For this table we took 7 crystals that contain manganese and ran PBEsol calculations in VASP 6.6.1 to get their formation energy, net spin moment per atom and density. The mean atomic mass in the table was not a calculated result. It followed directly from the formula.

| crystal | structure | mean atomic mass (u) | formation energy (eV/atom) | net moment per atom (μB) | density (g/cm³) |
|---|---|---|---|---|---|
| Mn2MoSiO7 | Cm | 31.4 | -2.039 | 0.909 | 4.254 |
| MnSn2O4 | I4/mmm | 50.9 | -1.324 | 0.000 | 6.807 |
| Mn3TlTe3 | P6_3/m | 107.4 | -0.179 | 0.437 | 8.160 |
| MnFe14Co | Cmmm | 56.0 | 0.015 | 2.056 | 8.584 |
| MnFeNi2 | Imm2 | 57.0 | 0.001 | 0.000 | 8.911 |
| MnFeNi9Pt | P4mm | 69.5 | -0.070 | 0.978 | 10.448 |
| MnFe2Co5Pt2 | P4mm | 85.1 | 0.000 | 1.690 | 12.040 |

As a tendency rather than a strict rule, the crystals with the higher formation energies also had the higher densities. Take MnFe14Co and MnFeNi9Pt. MnFe14Co had a higher formation energy (0.015 eV/atom vs. -0.070 eV/atom) but a lower density (8.584 g/cm³ vs. 10.448 g/cm³), which went against the trend. The 4 crystals that contain iron had a mean density of 9.996 g/cm³, compared with 6.407 g/cm³ for the others.